VASP was used with PBEsol to calculate the minimum direct gap, mean nearest-neighbour distance and density of the 9 crystals of space group R-3m that contain sulfur tabulated below. The mean atomic mass is not a calculated result. It follows directly from the chemical formula.

| crystal | minimum direct gap (eV) | mean nearest-neighbour distance (Å) | mean atomic mass (u) | density (g/cm³) |
|---|---|---|---|---|
| LiInS2 | 1.807 | 2.6284 | 46.5 | 4.21 |
| Ca2TeS | 2.100 | 2.9354 | 60.0 | 3.75 |
| BaCaS2 | 2.320 | 2.9499 | 60.4 | 3.70 |
| AgGaS2 | 1.272 | 2.3508 | 60.4 | 5.03 |
| SrCd4S5 | 0.785 | 2.7370 | 69.8 | 5.52 |
| CsYS2 | 2.518 | 2.9175 | 71.5 | 4.24 |
| Sr2SeS | 2.618 | 3.0284 | 71.6 | 4.21 |
| LuSF | 3.020 | 2.4704 | 75.3 | 6.96 |
| NaPt2S3 | 1.013 | 2.4440 | 84.9 | 6.94 |

The values of mean nearest-neighbour distance span from 2.3508 Å (AgGaS2) up to 3.0284 Å (Sr2SeS). On the whole, mean nearest-neighbour distance and density move in opposite directions: where the mean nearest-neighbour distance is larger, the density tends to be lower. One counter-example is LuSF, whose mean nearest-neighbour distance of 2.4704 Å is larger than the 2.3508 Å of AgGaS2. Even so, its density is higher, at 6.96 g/cm³ compared with 5.03 g/cm³.